### Computed net spin moment per atom and formation energy: crystals of space group P4/mmm

VASP 6.6.1 calculations with PBE give the net spin moment per atom and formation energy listed here for 11 crystals of space group P4/mmm. The mean atomic mass is not a calculated result. It follows from the formula.

| crystal | net moment per atom (μB) | mean atomic mass (u) | formation energy (eV/atom) |
|---|---|---|---|
| CsNdTi2O6 | 0.30 | 46.89 | -2.874 |
| LaTi2BiO6 | 0.04 | 53.96 | -2.596 |
| Sr2HfRuO6 | 0.20 | 55.08 | -2.571 |
| MnFeBi2O6 | 0.65 | 62.47 | -1.193 |
| AlFePt2 | 0.75 | 118.25 | -0.560 |
| CrAl4Ni15 | 0.05 | 52.02 | -0.357 |
| MnFe2Pt9 | 1.08 | 160.20 | -0.255 |
| Fe7Co4Pd3 | 2.00 | 67.56 | -0.043 |
| Mn6GePbC2 | 0.78 | 63.35 | 0.033 |
| Mn3Fe4Pt | 1.86 | 72.91 | 0.074 |
| Co3NiRu4 | 0.66 | 79.97 | 0.309 |

Crystals with a larger net spin moment per atom mostly have a higher formation energy as well. An exception: MnFe2Pt9 has a larger net spin moment per atom than Co3NiRu4 (1.08 μB against 0.66 μB), while its formation energy is lower (-0.255 eV/atom against 0.309 eV/atom).